### Calculated formation energy, volume per atom and density for crystals that contain nickel

For 13 crystals that contain nickel I calculated the formation energy, volume per atom and density with N12, using VASP. The results are in the table.

```
crystal      structure  formation energy (eV/atom)  volume per atom (Å³)  density (g/cm³)
Sc3Al3Ga2Ni      P-62m                      -0.747                  16.7             4.58
Co3NiSi3Ge          R3                      -0.729                  11.1             7.30
Al4Ni5Cu        P4/mmm                      -0.601                  11.4             6.75
SrNiGe3           I4mm                      -0.494                  18.3             6.61
InNi3Sn2        P6/mmm                      -0.374                  16.7             8.74
Ni3Sn2Sb        P6/mmm                      -0.356                  16.7             8.88
NiCuPdSn          Pmmm                      -0.351                  14.1            10.21
NiCuPdSb          Pmmm                      -0.288                  14.2            10.26
InNiCuPd          Pmmm                      -0.273                  14.1            10.11
Ni3AuSn2        P6/mmm                      -0.209                  16.4            10.32
InNi2Cu         I4/mmm                      -0.156                  12.9             9.53
Ni3CuSn2        P6/mmm                      -0.125                  15.7             8.40
Ni8W            I4/mmm                      -0.084                  10.9            11.06
```

The formation energy ranged from -0.747 eV/atom for Sc3Al3Ga2Ni up to -0.084 eV/atom for Ni8W. Crystals with a higher density mostly had a higher formation energy as well. This did not hold for NiCuPdSn compared with Ni3CuSn2. With a higher density of 10.21 g/cm³ against 8.40 g/cm³, NiCuPdSn still had a lower formation energy, -0.351 eV/atom against -0.125 eV/atom.